Here we give the elastic constant C12, minimum optical phonon frequency and mean nearest-neighbour distance of 10 crystals that contain molybdenum. The values come from PBEsol calculations in the unnamed plane-wave code.

```
crystal	structure	C12 (GPa)	min. optical phonon at Γ (cm⁻¹)	mean nearest-neighbour distance (Å)
Nb2V3Mo	R-3m	165.51	174.1	2.666
AlNiRuMo	P4mm	129.03	158.4	2.537
TiMoN2	P312	208.74	153.1	2.131
TaMoCO	P3m1	244.48	145.4	2.164
TaMo2CN2	P-6m2	195.82	141.2	2.181
TiMoN2	R3m	209.77	127.3	1.944
TaMoN2	P6_3/mmc	189.15	114.0	2.184
NbRuMo2	F-43m	193.50	112.5	2.712
MoSiSn	P3_212	99.37	110.5	2.716
Nb2Fe3Mo	R-3m	164.33	99.7	2.523
```

As a rule, the mean nearest-neighbour distance is smaller where the elastic constant C12 is higher. The rule does not always hold. Compare NbRuMo2 and Nb2Fe3Mo: elastic constant C12 193.50 GPa and 164.33 GPa, mean nearest-neighbour distance 2.712 Å and 2.523 Å. Here the crystal with the higher elastic constant C12 has the larger mean nearest-neighbour distance, against the trend. The mean elastic constant C12 is 209.82 GPa for the 3 crystals that contain tantalum, and 167.18 GPa for the rest. Of all crystals here, TaMoCO has the highest elastic constant C12. Its value is 244.48 GPa. The lowest elastic constant C12 belongs to MoSiSn, with 99.37 GPa. TaMo2CN2 and NbRuMo2 have nearly the same elastic constant C12: 195.82 GPa and 193.50 GPa. Their mean nearest-neighbour distance differs clearly, 2.181 Å against 2.712 Å.